# Band gap and lattice parameter a of crystals of space group P2_1 that contain oxygen from calculation

We calculated the band gap and lattice parameter a of 9 crystals of space group P2_1 that contain oxygen using PBEsol as implemented in Quantum ESPRESSO, and the results are collected in the following table. Unlike the other columns, the mean atomic mass was obtained from the formula rather than from the calculations.

```
crystal    band gap (eV)   a (Å)  mean atomic mass (u)
Cu4SeSO2             0.0  5.6850                    50
HfVO4                0.0  4.8131                    49
Ba2SiGeO6            4.0  4.5726                    47
ZrNbO4               0.0  5.0627                    41
ZrSiO4               2.4  4.9996                    31
TiSiO4               3.7  5.2579                    23
AlPO4                5.5  5.0380                    20
SiO2                 5.6  4.9863                    20
Li2H2SO5             5.8  5.4897                    13
```

Of all entries, Cu4SeSO2 shows the largest lattice parameter a, 5.6850 Å, and Ba2SiGeO6 the smallest, 4.5726 Å. Comparing the mean atomic mass with the lattice parameter a, we find no clear trend in this table.

It should be kept in mind that calculations of this kind leave open whether every one of these crystals can be made, as some exist only on paper.